Results for crystals of the WC type: bulk modulus, Young's modulus and lattice parameter a

Below are bulk modulus, Young's modulus and lattice parameter a for 13 crystals of the WC type. All numbers come from our own SevenNet-0 calculations in SevenNet.

| crystal | bulk modulus (GPa) | Young's modulus (GPa) | a (Å) |
|---|---|---|---|
| RhW | 300.8 | 142.86 | 2.825 |
| NiPd | 165.0 | 132.24 | 2.709 |
| NbC | 244.8 | 290.62 | 3.114 |
| CoRh | 137.9 | 151.40 | 2.653 |
| MoC | 352.4 | 361.28 | 2.932 |
| CuRh | 196.2 | 153.46 | 2.680 |
| WN | 391.3 | 265.56 | 2.873 |
| HfN | 249.3 | 279.29 | 3.099 |
| CoCu | 143.2 | 129.78 | 2.499 |
| TaC | 278.4 | 287.94 | 3.061 |
| CoW | 348.6 | 184.24 | 2.723 |
| MoN | 328.9 | 278.82 | 2.883 |
| CuAg | 101.2 | 67.03 | 2.820 |

The lattice parameter a is largest for NbC (3.114 Å) and smallest for CoCu (2.499 Å). The Young's modulus and the lattice parameter a tend to rise together here: a higher Young's modulus usually comes with a larger lattice parameter a. Compare CoRh with CuAg: the Young's modulus of CoRh is higher (151.40 GPa against 67.03 GPa), and still its lattice parameter a is smaller, at 2.653 Å against 2.820 Å.